**Computed effective hole mass, formation energy and band gap for crystals that contain arsenic**

Listed below are the effective hole mass, formation energy and band gap of 8 crystals that contain arsenic, as calculated in the unnamed code with r2SCAN.

| crystal | structure | hole mass (mₑ) | formation energy (eV/atom) | band gap (eV) |
|---|---|---|---|---|
| Al6Sb3AsP2 | P31m | 0.28 | -0.4086 | 0.77 |
| Al3Ga3Sb2As4 | Cm | 0.17 | -0.4221 | 1.07 |
| Al2SbAs | Pmn2_1 | 0.34 | -0.4252 | 1.16 |
| Ga4In2As3P3 | Cm | 0.18 | -0.4326 | 1.12 |
| Na4Zn3HgAs4 | I-42m | 0.16 | -0.4583 | 0.43 |
| AlGa3Cd4As4S4 | R3m | 0.18 | -0.6639 | 1.20 |
| Y4AlGaAs6 | P3m1 | 0.26 | -0.9576 | 0.79 |
| KAsO2 | R-3m | 1.89 | -1.0425 | 0.64 |

The effective hole mass does not appear to follow the formation energy in any consistent way across this set of crystals. The effective hole mass ranges from 0.16 mₑ for Na4Zn3HgAs4 to 1.89 mₑ for KAsO2.